A comparison of distance to the site's neighbours and change in volume per atom among point defects in crystals that contain sulfur

The distance to the site's neighbours and change in volume per atom shown below for 12 point defects in crystals that contain sulfur were calculated with PBE+D3(BJ), with every run done in the unnamed code.

| crystal | crystal structure | defect | mean distance to neighbours (Å) | change in volume (%) |
|---|---|---|---|---|
| ReMo3S8 | Pmm2 | V-doped, cell of 24 atoms | 2.3445 | -2.02 |
| ZrSeS | C2/m | 8.33% N | 2.0536 | -1.32 |
| Hf2SeS3 | P3m1 | As-doped, cell of 24 atoms | 2.6386 | -0.65 |
| WMo3S8 | Cm | Ta-doped, cell of 48 atoms | 2.4375 | -0.22 |
| WMoSe2S2 | Cm | P-doped, cell of 36 atoms | 2.4269 | -1.18 |
| Hf2TeSe2S | P3m1 | 5.56% I | 2.9179 | 0.99 |
| SnSeS | P-3m1 | 25% Ta, −0.8% biaxial strain in the (0001) plane | 2.5956 | -1.46 |
| VWSe2S2 | P3m1 | 25% As | 2.5845 | -0.01 |
| PtSnSeS3 | P3m1 | Bi-doped, −0.8% biaxial strain in the (0001) plane, cell of 24 atoms | 3.0634 | 2.25 |
| Mo4Se3S5 | P3m1 | As-doped, cell of 36 atoms | 2.5328 | -0.65 |
| In4TeSeS2 | P3m1 | Bi-doped, −1.5% biaxial strain in the (0001) plane, cell of 32 atoms | 2.9220 | 0.76 |
| NbSbS4 | P-6m2 | W-doped, cell of 24 atoms | 2.4440 | -0.25 |

Of all the crystals in the table, Bi-doped PtSnSeS3 has the largest distance to the site's neighbours (3.0634 Å) and ZrSeS with 8.33% N has the smallest distance to the site's neighbours (2.0536 Å). There is a general trend for the distance to the site's neighbours and the change in volume per atom to rise together, although it does not hold for every crystal. The trend has exceptions. SnSeS with 25% Ta has a larger distance to the site's neighbours than Ta-doped WMo3S8 (2.5956 Å against 2.4375 Å), yet its change in volume per atom, -1.46 %, is smaller than that of Ta-doped WMo3S8, -0.22 %.